For 9 point defects in crystals that contain indium, the maximum gap near the Fermi level and defect formation energy below were calculated with r2SCAN in VASP 6.6.1.

| crystal | crystal structure | defect | max. gap near the Fermi level (eV) | defect formation energy (eV) |
|---|---|---|---|---|
| AlGa2InO6 | R3 | Al-on-In antisite, cell of 40 atoms | 3.4 | -3.39 |
| ScAl2InN4 | P3m1 | Li interstitial, cell of 33 atoms | 2.1 | 1.47 |
| In2CdSe4 | I-4 | Cd interstitial, cell of 36 atoms | 1.3 | 1.64 |
| GaInAsP | Pmm2 | As vacancy, cell of 31 atoms | 0.3 | 2.89 |
| MgIn4HgS8 | F-43m | S vacancy (next to 3 In and 1 Mg), cell of 27 atoms | 1.1 | 3.11 |
| Al3Ga2In3N8 | P3m1 | N vacancy (site 6 of 8), cell of 47 atoms | 0.9 | 3.39 |
| Al2GaIn3N6 | P3m1 | N vacancy (site 2 of 6), cell of 35 atoms | 0.8 | 4.10 |
| InGaZnO4 | R3m | Ag interstitial, cell of 29 atoms | 1.0 | 5.14 |
| AlIn2N3 | P3m1 | In vacancy (site 3 of 4), cell of 35 atoms | 0.3 | 6.32 |

- As a tendency, the defect formation energy is lower where the maximum gap near the Fermi level is larger.
- The tendency does not hold for the Ag interstitial in InGaZnO4 against the As vacancy in GaInAsP. With a maximum gap near the Fermi level of 1.0 eV against 0.3 eV, the Ag interstitial in InGaZnO4 still has a defect formation energy of 5.14 eV, which is higher than the 2.89 eV of the As vacancy in GaInAsP.
- The In vacancy in AlIn2N3 has the highest defect formation energy in the table, 6.32 eV. The Al-on-In antisite in AlGa2InO6 has the lowest defect formation energy, -3.39 eV.

The defects are neutral, and their energies are for atoms exchanged with the pure elements.